What follows is a set of 8 crystals of space group Fddd that contain arsenic, with the lattice parameter c, volume per atom, lattice parameter b and net spin moment per atom of each worked out by calculation with PBE in VASP.

| crystal | c (Å) | volume per atom (Å³) | b (Å) | net moment per atom (μB) |
|---|---|---|---|---|
| MnSnAs | 18.39 | 18.12 | 9.409 | 0.8 |
| BaMn2As4 | 21.59 | 22.22 | 9.913 | 0.4 |
| LaCo2As4 | 21.08 | 20.05 | 9.513 | 0.2 |
| BaCo2As4 | 20.92 | 21.35 | 9.943 | 0.1 |
| SrCo2As4 | 21.01 | 20.66 | 9.700 | 0.1 |
| SrFe2As4 | 21.09 | 20.71 | 9.631 | 0.0 |
| BaFe2As4 | 21.16 | 21.58 | 9.863 | 0.0 |
| BaNi2As4 | 20.38 | 21.46 | 10.310 | 0.0 |

The volume per atom spans the range from 18.12 Å³ for MnSnAs to 22.22 Å³ for BaMn2As4. A larger volume per atom tends to go with a larger lattice parameter b in this table. The comparison of BaMn2As4 with BaNi2As4 goes against the trend. With 22.22 Å³ to 21.46 Å³, BaMn2As4 has the larger volume per atom, but with 9.913 Å to 10.310 Å, its lattice parameter b is the smaller of the two. Among the 4 crystals that contain barium, the mean volume per atom comes to 21.65 Å³, whereas the other crystals average 19.89 Å³.